## Films with (11-20) faces: electron affinity, mean nearest-neighbour distance and band gap

The table below lists the electron affinity, mean nearest-neighbour distance and band gap of 12 films with (11-20) faces. I calculate all values with PBE in VASP.

\begin{tabular}{lrrrrr}
\hline
crystal & crystal structure & film & electron affinity (eV) & mean nearest-neighbour distance (Å) & band gap (eV) \\
\hline
KNaCl2(11-20) & R-3m & 6.4 Å & 1.7 & 2.863 & 4.09 \\
BN(11-20) & wurtzite & 7.7 Å & 2.7 & 1.500 & 3.97 \\
Y2O3(11-20) & P-3m1 & 7.3 Å & 1.6 & 2.169 & 2.72 \\
Al2Ga3P5(11-20) & R3m & 7.8 Å & 4.2 & 2.353 & 1.35 \\
Al2Ga2PN3(11-20) & P3m1 & 5.0 Å & 4.0 & 1.928 & 1.18 \\
CsLaNF(11-20) & R3m & 3.9 Å & 1.2 & 2.430 & 0.95 \\
Y2ScAlN4(11-20) & R-3m & 8.2 Å & 2.5 & 2.127 & 0.48 \\
GaInAsN(11-20) & P3m1 & 5.7 Å & 4.7 & 2.098 & 0.42 \\
Al2Ga2InAs5(11-20) & R3m & 6.2 Å & 4.7 & 2.491 & 0.39 \\
Al3GaAs3P(11-20) & R3m & 6.0 Å & 5.0 & 2.425 & 0.38 \\
Sn2Pb3Se3S2(11-20) & R-3m & 6.4 Å & 4.0 & 2.730 & 0.29 \\
ZnSnN2(11-20) & R3m & 5.1 Å & 5.0 & 1.982 & 0.25 \\
\hline
\end{tabular}

Crystals with a larger band gap mostly have a smaller electron affinity, though not without exception. Compare BN(11-20) with CsLaNF(11-20). The band gap is 3.97 eV for BN(11-20) and 0.95 eV for CsLaNF(11-20). The electron affinity is 2.7 eV and 1.2 eV. So BN(11-20) has the larger band gap and yet the larger electron affinity. The mean band gap is 0.40 eV among the crystals that contain arsenic (there are 3) and 1.70 eV among the others.